Below, the Poisson's ratio and Young's modulus are listed for 8 crystals of two elements. These values were obtained from calculations with PBE in GPAW.

\begin{tabular}{lrr}
\hline
crystal & Poisson's ratio & Young's modulus (GPa) \\
\hline
TlI (CsCl type) & 0.326 & 17.6 \\
NaCd3 (Fm-3m) & 0.372 & 23.4 \\
TlSe (I4/mcm) & 0.317 & 23.6 \\
Li3In (Fm-3m) & 0.259 & 37.1 \\
AlSb (zinc blende) & 0.250 & 73.2 \\
HfO2 (rutile) & 0.294 & 262.8 \\
AlN (zinc blende) & 0.246 & 295.4 \\
SiC (wurtzite) & 0.167 & 427.5 \\
\hline
\end{tabular}

- Of all crystals listed, SiC has the highest Young's modulus, at 427.5 GPa, and TlI the lowest, at 17.6 GPa.
- The Poisson's ratio and the Young's modulus broadly run in opposite directions: the crystals with a higher Poisson's ratio mostly have a lower Young's modulus.
- This does not hold for NaCd3 and TlI. The Poisson's ratio of NaCd3 is higher (0.372 against 0.326), but its Young's modulus is higher, at 23.4 GPa against 17.6 GPa.
- A clear difference in Young's modulus (73.2 GPa against 295.4 GPa) is found between AlSb and AlN, even though their Poisson's ratios (0.250 and 0.246) are close.